The calculations used PBEsol in GPAW 26.7.0 and cover 8 single layers. For each, the table gives the density of states near the Fermi level and work function. All structures were first relaxed with PBE+D3(BJ), a method other than the one used here.

\begin{tabular}{lrr}
\hline
crystal & DOS within 0.2 eV of the Fermi level (states/eV per atom) & work function (eV) \\
\hline
ScNbS4 & 0.109 & 6.1 \\
ZrSnSe4 & 0.212 & 5.8 \\
TiSnSe4 & 0.215 & 5.8 \\
ZrTaS4 & 0.367 & 5.3 \\
VSnS4 & 0.439 & 6.0 \\
SiTe2 & 0.441 & 4.8 \\
TaS2 & 0.497 & 5.1 \\
ReMoS4 & 0.516 & 4.5 \\
\hline
\end{tabular}

The work function mostly decreases as the density of states near the Fermi level increases, so a higher density of states near the Fermi level usually means a smaller work function. The tendency does not hold for VSnS4 and ZrSnSe4. Although VSnS4 has a higher density of states near the Fermi level, 0.439 states/eV per atom compared with 0.212 states/eV per atom, its work function of 6.0 eV is larger than the 5.8 eV of ZrSnSe4. The largest work function in the table belongs to ScNbS4, at 6.1 eV, and the smallest work function to ReMoS4, at 4.5 eV. The mean work function is 5.9 eV among the 3 crystals that contain tin and 5.2 eV among the others.